Crystals that contain indium, calculated volume per atom and maximum zone-centre phonon frequency without LO shift

We ran GFN1-xTB calculations in tblite 0.8.0 for 12 crystals that contain indium. The table shows the resulting volume per atom and maximum zone-centre phonon frequency without LO shift. The mean atomic mass follows directly from each formula. Some of these crystals exist only on paper. Calculations of this kind do not tell us which ones can be made.

| crystal | structure | volume per atom (Å³) | max. phonon at Γ, no LO shift (cm⁻¹) | mean atomic mass (u) |
|---|---|---|---|---|
| InB5As3N3 | Cm | 11.753 | 1265.26 | 36.30 |
| Ga2In3BN6 | P3m1 | 13.676 | 971.79 | 48.23 |
| AlIn3As3N | P3m1 | 22.731 | 551.10 | 76.28 |
| In5As4N | I-4m2 | 25.102 | 366.10 | 88.78 |
| In4AsP3 | P-4m2 | 26.940 | 348.96 | 78.39 |
| In4SbP3 | P3m1 | 28.269 | 339.62 | 84.25 |
| In4SbP3 | Cm | 28.183 | 338.55 | 84.25 |
| In6As5P | P3m1 | 27.811 | 335.27 | 91.21 |
| In4SbAsP2 | P-4m2 | 28.652 | 332.98 | 89.74 |
| In8As7P | I-42m | 27.896 | 328.32 | 92.12 |
| In6As5P | Pm | 27.821 | 327.88 | 91.21 |
| In4As3P | Pm | 27.632 | 326.49 | 89.38 |

Crystals with a higher mean atomic mass mostly have a lower maximum zone-centre phonon frequency without LO shift. Compare In6As5P (P3m1) (mean atomic mass 91.21 u, maximum zone-centre phonon frequency without LO shift 335.27 cm⁻¹) with In4As3P (mean atomic mass 89.38 u, maximum zone-centre phonon frequency without LO shift 326.49 cm⁻¹). Here the crystal with the higher mean atomic mass has the higher maximum zone-centre phonon frequency without LO shift. Of all entries, InB5As3N3 has the highest maximum zone-centre phonon frequency without LO shift, 1265.26 cm⁻¹. In4As3P has the lowest one, 326.49 cm⁻¹.